Table of band gap, effective electron mass and density for crystals of space group P2/m that contain oxygen

Listed below are 6 crystals of space group P2/m that contain oxygen. For each, the band gap, effective electron mass and density were calculated with PBEsol, using SIESTA 5.4.2.

\begin{tabular}{lrrr}
\hline
crystal & band gap (eV) & electron mass (mₑ) & density (g/cm³) \\
\hline
Zr2GeSnO8 & 1.47 & 0.3 & 5.79 \\
Zr3GeO8 & 2.11 & 0.6 & 5.46 \\
Si3SnO8 & 2.60 & 0.4 & 5.10 \\
ZrSi2GeO8 & 1.34 & 0.7 & 5.06 \\
ZrSi3O8 & 1.21 & 0.8 & 4.63 \\
TiSi3O8 & 1.15 & 1.1 & 4.23 \\
\hline
\end{tabular}

Zr2GeSnO8 has the highest density, with 5.79 g/cm³. TiSi3O8 has the lowest, with 4.23 g/cm³. In most cases, the crystal with the larger effective electron mass has the lower density. Some pairs break this pattern. Zr3GeO8 and Si3SnO8 form an exception. The effective electron mass of Zr3GeO8 is 0.6 mₑ, against 0.4 mₑ for Si3SnO8. The density of Zr3GeO8 is 5.46 g/cm³, which is higher than the 5.10 g/cm³ of Si3SnO8.